Calculations with PET-OMAD-S in UPET provide the elastic constant C11 and Young's modulus of the 12 crystals of space group R3m compiled below.

```
crystal      C11 (GPa)  Young's modulus (GPa)
BeHg3SeS3        68.65                  40.62
In3Au2Bi         79.75                  32.41
ZnInAsTe         88.14                  60.86
Zn4Te3Se         88.88                  62.31
Si5Pb3           92.06                  65.44
Li4Au2SnPb      101.45                  50.19
Li4Ga2CdPd      112.74                  69.76
Al2GaInBAs5     114.66                  90.52
Si3Ge           153.61                 120.53
AlBP2           174.33                 158.01
Li3Zr2Ir3B      251.99                 129.52
TaVMoC2         438.53                 287.49
```

The lowest elastic constant C11 in the table is that of BeHg3SeS3 (68.65 GPa), and the highest elastic constant C11 is that of TaVMoC2 (438.53 GPa). The data show a tendency for the Young's modulus to be higher in crystals whose elastic constant C11 is higher. Comparing Li4Au2SnPb with Zn4Te3Se gives a counterexample. The elastic constant C11 of Li4Au2SnPb (101.45 GPa) exceeds that of Zn4Te3Se (88.88 GPa), while the Young's modulus of Li4Au2SnPb (50.19 GPa) is lower than that of Zn4Te3Se (62.31 GPa). These calculations do not settle whether all the crystals considered can be made, and several exist only on paper.